### Calculated maximum atomic spin moment and density of states near the Fermi level, single layers

The table lists maximum atomic spin moment and density of states near the Fermi level for 8 single layers. We compute all values with LDA in FLEUR. Before these calculations, another method, PBE, relaxes the crystal structures.

```
crystal    max. spin moment of an atom (μB)  DOS within 0.2 eV of the Fermi level (states/eV per atom)
ZrTiMoS6                                0.4                                                      0.727
HfVTe2Se2                               1.3                                                      0.591
VSn3S8                                  0.7                                                      0.380
VAsI                                    1.0                                                      1.348
VSe2                                    0.0                                                      0.874
NiPS3                                   0.0                                                      0.693
VS2                                     0.0                                                      0.803
VAsBr                                   0.9                                                      0.971
```

Comparing the density of states near the Fermi level with the maximum atomic spin moment across the table reveals no clear pattern. Among these crystals, 4 contain sulfur. Their maximum atomic spin moment averages 0.3 μB, while the rest average 0.8 μB.